Below are band gap, ionisation energy and electron affinity of 10 films that contain indium. All values come from LDA calculations in GPAW 26.7.0. Structural relaxation preceded these calculations and was done with PBE.

```
crystal         crystal structure                     film  band gap (eV)  ionisation energy (eV)  electron affinity (eV)
GaInAsN(11-20)               P3m1                    7.6 Å           0.47                   5.347                   4.878
AlInS3(10-10)                 R-3                    3.7 Å           1.76                   6.532                   4.775
InTe(101)                  I4/mcm                   11.1 Å           0.41                   4.774                   4.363
In3SbP2(11-20)               P3m1                    8.7 Å           0.83                   5.131                   4.306
In5Sb2As3(110)                  –  11 Å, Sb at the surface           0.29                   4.568                   4.282
AlInP2(11-20)                 R3m                    8.1 Å           1.45                   5.638                   4.185
GaInSb2(11-20)                R3m                    9.1 Å           0.60                   4.655                   4.052
In2SbAs(11-20)               P3m1                    4.5 Å           1.49                   5.351                   3.862
GaInSbP(11-20)                R3m                    4.3 Å           1.52                   5.300                   3.779
In2AsP(11-20)                 R3m                    4.3 Å           1.66                   5.380                   3.717
```

The ionisation energy ranges from 4.568 eV for In5Sb2As3(110) to 6.532 eV for AlInS3(10-10). A higher ionisation energy generally goes with a larger band gap in this set. Against this tendency, GaInAsN(11-20) has a higher ionisation energy than In3SbP2(11-20) (5.347 eV against 5.131 eV) and still a smaller band gap (0.47 eV against 0.83 eV). GaInAsN(11-20) and In2AsP(11-20) match closely in ionisation energy, at 5.347 eV and 5.380 eV, while their band gap values, 0.47 eV and 1.66 eV, are clearly apart. Of the crystals listed, 5 contain antimony. Their mean ionisation energy is 5.001 eV, compared with 5.534 eV for the others.